The band gap, electron affinity and mean nearest-neighbour distance shown for these 11 films that contain chlorine come from PBEsol calculations run in GPAW.

```
crystal            crystal structure                     film  band gap (eV)  electron affinity (eV)  mean nearest-neighbour distance (Å)
RbKCl2(110)                        –   9 Å, Rb at the surface           4.41                   1.229                                 3.09
Na2BrCl(110)                  P4/mmm                   14.4 Å           4.58                   1.961                                 2.84
KNaCl2(001)                        –  12 Å, Na at the surface           4.62                   2.157                                 2.88
Cd2AsCl(11-20)                   R3m                    8.8 Å           0.85                   4.380                                 2.54
PbCl2(110)                  fluorite                    9.8 Å           3.37                   3.351                                 2.77
LiCl(001)                  rock salt                   12.7 Å           5.91                   1.136                                 2.50
CaICl(111)                         –    8 Å, I at the surface           4.22                   2.893                                 2.97
LiAgCl2(110)                  P4/mmm                   13.3 Å           1.13                   3.706                                 2.60
Cs2Ga2Br3Cl3(110)               Fmm2                   11.3 Å           0.83                   4.686                                 2.64
BaCl2(001)                         –   9 Å, Cl at the surface           5.27                   1.585                                 3.03
NaCl(001)                  rock salt                   14.0 Å           5.04                   1.657                                 2.78
```

At 5.91 eV, the band gap of LiCl(001) is the largest in the table. That of Cs2Ga2Br3Cl3(110), at 0.83 eV, is the smallest. A larger band gap mostly goes with a smaller electron affinity. KNaCl2(001) has a larger band gap than RbKCl2(110) (4.62 eV against 4.41 eV). Its electron affinity, at 2.157 eV, is nevertheless larger than the 1.229 eV of RbKCl2(110).